### Crystals that contain molybdenum: formation energy and mean nearest-neighbour distance

This table summarises the formation energy and mean nearest-neighbour distance of 13 crystals that contain molybdenum. The values are not measured but were calculated with PBE+D3(BJ) in VASP. It should be kept in mind that the mean atomic mass is determined by the formula, not by the calculations.

| crystal | formation energy (eV/atom) | mean nearest-neighbour distance (Å) | mean atomic mass (u) |
|---|---|---|---|
| MoSnTe4 (P2_1/m) | -0.077 | 2.83 | 121 |
| TaMo3Se8 (Imm2) | -0.703 | 2.54 | 92 |
| ReW2MoSe8 (Pm) | -0.443 | 2.53 | 107 |
| VWMo2Se8 (Pm) | -0.552 | 2.52 | 88 |
| WMoSe3S (P3m1) | -0.708 | 2.49 | 91 |
| MoSnS4 (C2/m) | -0.441 | 2.44 | 57 |
| WMo3Se3S5 (P3m1) | -0.859 | 2.43 | 72 |
| Mo4S3 (R-3m) | -0.199 | 2.43 | 69 |
| ZrWMo2S8 (Pmm2) | -1.031 | 2.42 | 60 |
| NbMoS4 (Pmma) | -1.076 | 2.42 | 53 |
| NbReMo2S8 (Imm2) | -1.010 | 2.40 | 61 |
| TiMoS4 (Cm) | -1.073 | 2.40 | 45 |
| VMo3S8 (P-6m2) | -1.003 | 2.38 | 50 |

Crystals with a higher formation energy tend, on the whole, to have a larger mean nearest-neighbour distance as well. Mo4S3 departs from this trend. Its formation energy is higher than that of TaMo3Se8 (-0.199 eV/atom against -0.703 eV/atom), yet its mean nearest-neighbour distance is smaller (2.43 Å against 2.54 Å). The comparison of VMo3S8 with NbMoS4 likewise departs from the trend. Here VMo3S8 exhibits the higher formation energy (-1.003 eV/atom versus -1.076 eV/atom), yet its mean nearest-neighbour distance of 2.38 Å is smaller than the 2.42 Å found for NbMoS4. At the extremes of the table are MoSnTe4, whose formation energy of -0.077 eV/atom is the highest formation energy listed, and NbMoS4, whose formation energy of -1.076 eV/atom is the lowest formation energy. Of the crystals in the table, 9 contain sulfur. Their mean formation energy is -0.822 eV/atom, while that of the remaining crystals is -0.444 eV/atom.